Calculated mean nearest-neighbour distance, work function and surface energy of films with (100) faces

All the values in the table below come from calculations, not measurements: r2SCAN+rVV10 in the unnamed plane-wave code was used to work out the mean nearest-neighbour distance, work function and surface energy of 13 films with (100) faces.

```
crystal	crystal structure	film	mean nearest-neighbour distance (Å)	work function (eV)	surface energy (J/m²)
La2Ni2Sn(100)	P4/mbm	3.7 Å	2.5054	2.394	1.2
Ti2In5(100)	P4/mbm	9.9 Å	2.8929	3.943	1.4
NiSn(100)	Pnma	8.8 Å	2.5129	4.655	1.6
ThCoSi3(100)	I4mm	10.3 Å	2.3981	4.058	1.6
CoAuSi2(100)	Pmn2_1	5.2 Å	2.2578	4.733	1.7
TiSi(100)	Cmmm	5.4 Å	2.6536	3.951	1.8
NiRuGe2(100)	P2_1	14.3 Å	2.4095	4.507	1.9
NiSi(100)	Pmmn	13.3 Å	2.2980	4.914	1.9
YRh2Ge2(100)	I4/mmm	4.1 Å	2.4711	4.475	1.9
GaNi7P2(100)	I4/mmm	3.6 Å	2.2194	4.810	2.1
CeCo2Si2(100)	I4/mmm	5.8 Å	2.3673	4.076	2.4
IrO2(100)	rutile	11.3 Å	1.9440	6.168	2.7
V8N(100)	P4_2/mnm	17.2 Å	2.1945	4.856	3.2
```

Of the crystals in the table, IrO2(100) has the largest work function, at 6.168 eV, and La2Ni2Sn(100) has the smallest, at 2.394 eV. Broadly speaking, where the mean nearest-neighbour distance is larger, the work function is smaller. Compare NiSn(100) with ThCoSi3(100). Although NiSn(100) has the larger mean nearest-neighbour distance of the two (2.5129 Å and 2.3981 Å), its work function of 4.655 eV is larger than the 4.058 eV of ThCoSi3(100). The same thing happens with TiSi(100) and La2Ni2Sn(100). Although TiSi(100) has a larger mean nearest-neighbour distance than La2Ni2Sn(100) (2.6536 Å versus 2.5054 Å), its work function is larger (3.951 eV versus 2.394 eV).